### Density and density of states near the Fermi level for a set of crystals of two elements

Listed: density and density of states near the Fermi level of 10 crystals of two elements, computed with PBE+D3(BJ) in Quantum ESPRESSO.

| crystal | density (g/cm³) | DOS within 0.2 eV of the Fermi level (states/eV per atom) |
|---|---|---|
| AlGa (Aem2) | 4.18 | 0.2 |
| CdAu (NiAs type) | 11.70 | 0.3 |
| BaSi (Cmcm) | 4.54 | 0.3 |
| CaCu5 (P6/mmm) | 6.89 | 0.4 |
| Sb2Se (P4/nmm) | 7.01 | 0.4 |
| AuSn4 (Ccce) | 8.87 | 0.4 |
| SnTe2 (P6_3mc) | 6.83 | 0.5 |
| LaS (rock salt) | 5.76 | 0.5 |
| InS (zinc blende) | 4.04 | 0.6 |
| LaBr2 (P6_3/mmc) | 5.04 | 1.4 |

The highest density is found for CdAu (11.70 g/cm³), the lowest for InS (4.04 g/cm³). In this table, the density does not follow the density of states near the Fermi level in any clear way.